The workflow computed bulk modulus and longitudinal speed of sound for 12 crystals of space group Imm2. It used PET-OMAD-S as the method and UPET as the program. The results are collected in the following table. The mean atomic mass is not a calculated result. It follows directly from the chemical formula.

```
crystal      bulk modulus (GPa)  mean atomic mass (u)  longitudinal speed of sound (km/s)
Si9C                      99.30                    26                                 8.5
YScInN3                  170.52                    48                                 6.9
Al2InAsP2                 71.92                    51                                 5.6
ZrHfTiN3                 241.99                    60                                 6.9
TiRuMo2C2                228.56                    61                                 6.7
Ti3Al6CuPt2              128.15                    63                                 5.4
Al2InSbAs2                56.15                    73                                 4.5
TaNbC2                   263.77                    74                                 6.2
Zn3Hg2SeS4                66.38                    80                                 4.0
Ga3Sb2P                   56.40                    81                                 4.3
NbAg3Se4                  20.53                    92                                 2.3
Cd2HgSeS2                 56.41                    95                                 3.6
```

The longitudinal speed of sound is highest for Si9C (8.5 km/s) and lowest for NbAg3Se4 (2.3 km/s). Crystals with a higher longitudinal speed of sound mostly have a lower mean atomic mass.

TiRuMo2C2 and Al2InAsP2 are an example of an exception. Although the longitudinal speed of sound of TiRuMo2C2 is higher, at 6.7 km/s against 5.6 km/s, its mean atomic mass is higher, at 61 u against 51 u. A further exception concerns TaNbC2 and Ti3Al6CuPt2. Of the two, TaNbC2 has the higher longitudinal speed of sound: 6.2 km/s compared with 5.4 km/s. Yet the mean atomic mass of TaNbC2 is higher than that of Ti3Al6CuPt2: 74 u compared with 63 u.